# Density of states near the Fermi level and maximum atomic spin moment of films that contain iron

The following table holds 7 films that contain iron. For each of them the density of states near the Fermi level and maximum atomic spin moment were calculated with r2SCAN+rVV10, and the program used was the unnamed code. The crystal structures used here had been relaxed beforehand with PBEsol.

```
crystal        crystal structure    film  DOS within 0.2 eV of the Fermi level (states/eV per atom)  max. spin moment of an atom (μB)
ThFe2SiC(100)               Cmcm   5.8 Å                                                       0.75                             1.718
LaFeSi(100)               P4/nmm   6.1 Å                                                       0.53                             2.007
FeMoSi2(100)                P2_1  13.9 Å                                                       0.58                             2.234
GaFe3(111)            Cu3Au type   8.3 Å                                                       0.63                             2.793
FeNi(110)                 P4/mmm   8.7 Å                                                       0.73                             3.159
FeNi2(110)                I4/mmm   7.0 Å                                                       0.87                             3.221
Fe2O3(0001)                 R-3c   4.4 Å                                                       0.48                             3.236
```

The maximum atomic spin moment ranges from 1.718 μB for ThFe2SiC(100) up to 3.236 μB for Fe2O3(0001). If we sort the crystals by density of states near the Fermi level, their maximum atomic spin moment follows no clear pattern. Of the crystals in the table, 3 contain silicon. Their mean maximum atomic spin moment is 1.986 μB, while that of the others is 3.102 μB.